**Films with (110) faces, calculated electron affinity, ionisation energy and band gap**

The table below holds electron affinity, ionisation energy and band gap for 18 films with (110) faces. All values were calculated with WC using SIESTA 5.4.2.

\begin{tabular}{lrrrrr}
\hline
crystal & crystal structure & film & electron affinity (eV) & ionisation energy (eV) & band gap (eV) \\
\hline
BaTe(110) & – & 10 Å, Ba at the surface & 1.682 & 3.72 & 2.0 \\
NbBO4(110) & I4\_1/amd & 8.7 Å & 5.139 & 7.74 & 2.6 \\
LiZnP(110) & half-Heusler & 14.2 Å & 2.965 & 4.00 & 1.0 \\
CdS(110) & zinc blende & 12.4 Å & 4.296 & 5.94 & 1.6 \\
YVO4(110) & I4\_1/amd & 5.0 Å & 4.231 & 7.33 & 3.1 \\
CuInS2(110) & I-42d & 7.9 Å & 4.387 & 5.23 & 0.8 \\
GaCuSe2(110) & I-42d & 11.9 Å & 4.162 & 5.15 & 1.0 \\
Sr2SnO4(110) & Cmce & 10.4 Å & 2.880 & 4.87 & 2.0 \\
GeSnTe2(110) & P4/mmm & 6.1 Å & 3.695 & 4.07 & 0.4 \\
ZnF2(110) & rutile & 10.0 Å & 4.853 & 8.25 & 3.4 \\
LiAgF2(110) & Pmn2\_1 & 8.5 Å & 4.625 & 6.44 & 1.8 \\
TlCuSe2(110) & I-42d & 6.2 Å & 4.823 & 5.14 & 0.3 \\
SiGe(110) & zinc blende & 7.9 Å, H-capped & 3.315 & 4.57 & 1.3 \\
K2IBr(110) & P4/mmm & 8.9 Å & 1.398 & 4.97 & 3.6 \\
GaBi(110) & zinc blende & 4.6 Å & 3.564 & 4.25 & 0.7 \\
Mg2Cd3O5(110) & – & 9 Å, Mg at the surface & 4.243 & 5.19 & 0.9 \\
Sn(110) & diamond & 9.4 Å, H-capped & 4.024 & 4.50 & 0.5 \\
SnS2(110) & I-42d & 9.7 Å & 4.958 & 6.33 & 1.4 \\
\hline
\end{tabular}

Where the ionisation energy is higher, the electron affinity is mostly larger too. YVO4(110) and TlCuSe2(110) go against the trend. Ionisation energy: 7.33 eV and 5.14 eV. Electron affinity: 4.231 eV and 4.823 eV, so the electron affinity of YVO4(110) is smaller. Range of electron affinity: from 1.398 eV for K2IBr(110) to 5.139 eV for NbBO4(110).